### Crystals that contain lead: mean nearest-neighbour distance and minimum optical phonon frequency

The following table presents calculated values of the mean nearest-neighbour distance and minimum optical phonon frequency for 14 crystals that contain lead. The calculations were performed in UPET 0.3.1 with PET-MAD-S 1.6+D3(BJ). The mean atomic mass listed in the table is not a result of the calculations but follows directly from the chemical formula.

| crystal | mean atomic mass (u) | mean nearest-neighbour distance (Å) | min. optical phonon at Γ (cm⁻¹) |
|---|---|---|---|
| Zn5PbSe3S3 (Cm) | 72.27 | 2.39 | 16 |
| Cd4Pb2TeS5 (P3m1) | 96.00 | 2.63 | −25 |
| Ba2SnPbF8 (P4mm) | 62.71 | 2.34 | 40 |
| SiPbCS (R3m) | 69.84 | 2.03 | 87 |
| Cs2Pb2Br3Cl3 (Pmm2) | 102.63 | 3.06 | −46 |
| Hg3PbTe4 (P-43m) | 164.92 | 2.88 | 18 |
| Ba2HfPbO6 (P4/mmm) | 75.63 | 2.26 | 81 |
| Si2PbC3 (Imm2) | 49.90 | 1.93 | 153 |
| ZnSnPbSe4 (I-4) | 101.02 | 2.55 | 37 |
| Mg5PbSe3S3 (Cm) | 55.15 | 2.49 | 32 |
| SrPbI2F2 (R-3m) | 97.77 | 2.85 | 12 |
| SnPbSbP (R3m) | 119.66 | 2.64 | 30 |
| SnPbBiP (R3m) | 141.47 | 2.67 | 26 |
| ZnGePbSe4 (I-4) | 94.44 | 2.47 | 39 |

On the whole, the mean nearest-neighbour distance is smaller where the minimum optical phonon frequency is higher. The tendency does not hold for Hg3PbTe4 and Cd4Pb2TeS5. The minimum optical phonon frequency is 18 cm⁻¹ for Hg3PbTe4 and −25 cm⁻¹ for Cd4Pb2TeS5, but the mean nearest-neighbour distance of Hg3PbTe4, 2.88 Å, is larger than the 2.63 Å of Cd4Pb2TeS5. Of the crystals in the table, Si2PbC3 has the highest minimum optical phonon frequency (153 cm⁻¹) and Cs2Pb2Br3Cl3 the lowest (−46 cm⁻¹). The negative entries in the table below are to be read as imaginary frequencies, which show that the structure, as given, is not dynamically stable.